Below are Young's modulus and static permittivity of 11 crystals that contain chlorine. All values come from PBEsol calculations run in the unnamed code.

```
crystal	Young's modulus (GPa)	static relative permittivity
Cs3Rb3I2BrCl3 (Cmm2)	20.2	9.3
K4Br3Cl (Im-3m)	25.6	10.6
Cs2TiBr3Cl3 (R3m)	15.4	7.8
Li5BrCl4 (I4/mmm)	54.5	14.0
K3I2Cl (P-3m1)	18.2	5.6
Ac4Br3ClO4 (I4mm)	83.6	13.8
NaAgCl2 (Pmmn)	31.0	9.1
Ba5Br8Cl2 (P4/n)	29.4	8.6
Ba2Cl3F (Pmc2_1)	29.3	11.6
Ca5Br8Cl2 (P4/n)	42.3	12.6
Cs2PtI3Cl (Amm2)	13.2	5.7
```

Crystals with a higher static permittivity mostly have a higher Young's modulus. Not every pair follows this. For Cs3Rb3I2BrCl3 the static permittivity is 9.3, for Ba5Br8Cl2 it is 8.6, yet the Young's modulus of Cs3Rb3I2BrCl3, at 20.2 GPa, is lower than the 29.4 GPa of Ba5Br8Cl2.

NaAgCl2 and K4Br3Cl give one more exception. Although the static permittivity of K4Br3Cl is higher (10.6 compared with 9.1), the Young's modulus of K4Br3Cl is lower: 25.6 GPa compared with 31.0 GPa for NaAgCl2. With almost equal static permittivity, 14.0 for Li5BrCl4 and 13.8 for Ac4Br3ClO4, the two still differ clearly in Young's modulus, at 54.5 GPa and 83.6 GPa.